## Formation energy, density and mean nearest-neighbour distance computed for crystals of space group Cm

For 12 crystals of space group Cm, the formation energy, density and mean nearest-neighbour distance were calculated with PBE+D3 in CP2K and are given in the table. The mean atomic mass column follows directly from the formula, not from the calculations.

| crystal | formation energy (eV/atom) | density (g/cm³) | mean atomic mass (u) | mean nearest-neighbour distance (Å) |
|---|---|---|---|---|
| AlGa2SbAs2 | -0.318 | 4.8 | 73.01 | 2.51 |
| MgZnO2 | -2.008 | 4.1 | 30.42 | 1.99 |
| Bi3SbTe3Se3 | -0.268 | 7.2 | 136.84 | 2.95 |
| BaSr3Hg2Bi4 | -0.674 | 7.3 | 163.73 | 3.18 |
| BiSb3S6 | -0.315 | 5.1 | 76.66 | 2.71 |
| BiSb3Se6 | -0.293 | 6.3 | 104.81 | 2.86 |
| MgZn3Cd2O6 | -1.493 | 5.5 | 45.10 | 2.03 |
| Bi4TeSe3S2 | -0.350 | 7.2 | 126.46 | 2.88 |
| Zn3CdHg2O6 | -0.928 | 7.6 | 67.14 | 2.06 |
| In6Te4Se3S2 | -0.463 | 5.5 | 100.02 | 2.67 |
| Al4As3P | -0.513 | 3.4 | 45.46 | 2.42 |
| Zn4Se3S | -0.780 | 5.0 | 66.31 | 2.39 |

The largest mean nearest-neighbour distance in the table is found for BaSr3Hg2Bi4 (3.18 Å), the smallest for MgZnO2 (1.99 Å). Crystals with a larger mean nearest-neighbour distance tend to have a higher mean atomic mass as well. Al4As3P does not follow this tendency. Compared with Zn3CdHg2O6, it has the larger mean nearest-neighbour distance (2.42 Å against 2.06 Å), but the lower mean atomic mass (45.46 u against 67.14 u).

No statement on whether these crystals can be made is implied by the calculations. Some of them have not been made and exist only on paper.